For 11 crystals of space group P6/mmm that contain fluorine, the following table gives the volume per atom and density as calculated with PBE in the unnamed plane-wave code. The column for mean atomic mass comes from the formula alone and not from the calculations.

| crystal | volume per atom (Å³) | density (g/cm³) | mean atomic mass (u) |
|---|---|---|---|
| Pt2F | 14.8 | 15.4 | 136.39 |
| Hf5F | 21.2 | 11.9 | 151.91 |
| Bi3F | 29.8 | 9.0 | 161.48 |
| Pd2F | 14.7 | 8.7 | 77.28 |
| Hf3Si2F | 26.5 | 6.4 | 101.77 |
| WS2F | 18.1 | 6.1 | 66.74 |
| Ge4F | 19.4 | 5.3 | 61.90 |
| NaWF2 | 19.5 | 5.2 | 61.21 |
| Ge2F3 | 20.7 | 3.2 | 40.45 |
| TeS2F2 | 25.7 | 3.0 | 45.94 |
| ScF5 | 17.4 | 2.2 | 23.32 |

Crystals with a higher mean atomic mass tend to have a higher density as well, though the relation is not strict. An exception is Bi3F: its mean atomic mass of 161.48 u is higher than that of Pt2F (136.39 u), while its density of 9.0 g/cm³ is lower than that of Pt2F (15.4 g/cm³). What makes Bi3F less dense than Pt2F is the space its atoms occupy, 29.8 Å³ per atom against 14.8 Å³. This more than compensates for their higher mean mass. The density ranges from 2.2 g/cm³ for ScF5 to 15.4 g/cm³ for Pt2F.